### Density, formation energy and mean nearest-neighbour distance of crystals that contain lanthanum

Here you find 11 crystals that contain lanthanum, each with its density, formation energy and mean nearest-neighbour distance. These numbers come from r2SCAN calculations run in VASP.

```
crystal        structure  density (g/cm³)  formation energy (eV/atom)  mean nearest-neighbour distance (Å)
LaMg2        cubic Laves            3.676                       −0.16                                 3.28
La2C2BrN4Cl          P-1            4.755                       −1.47                                 1.86
La2SO2             P-3m1            5.734                       −3.52                                 2.54
CaLaAuSi3           Amm2            5.782                       −0.73                                 2.64
SrLaCuO4            Cmcm            6.399                       −2.52                                 2.11
LaYIn2O6          P4/mmm            6.598                       −2.39                                 2.22
La3LuO6               Pm            7.337                       −3.75                                 2.31
La2Pd4AsP3          Amm2            7.974                       −1.07                                 2.55
LaAg2               Imma            8.064                       −0.31                                 2.95
La3GaIn2Pt3         Amm2           10.313                       −1.12                                 2.89
LaHg2             P6/mmm           11.238                       −0.58                                 3.08
```

Of all crystals here, La2C2BrN4Cl comes out with the smallest mean nearest-neighbour distance, 1.86 Å. At the other end is LaMg2, with 3.28 Å. In most cases, the crystal with the higher formation energy also has the larger mean nearest-neighbour distance. An exception: La2C2BrN4Cl has a formation energy of −1.47 eV/atom and La2SO2 one of −3.52 eV/atom, so the formation energy of La2C2BrN4Cl is higher. Even so, the mean nearest-neighbour distance of La2C2BrN4Cl (1.86 Å) is smaller than that of La2SO2 (2.54 Å). SrLaCuO4 and La3LuO6 form a further exception: SrLaCuO4 has the higher formation energy of the two (−2.52 eV/atom against −3.75 eV/atom), but its mean nearest-neighbour distance is smaller than that of La3LuO6 (2.11 Å against 2.31 Å).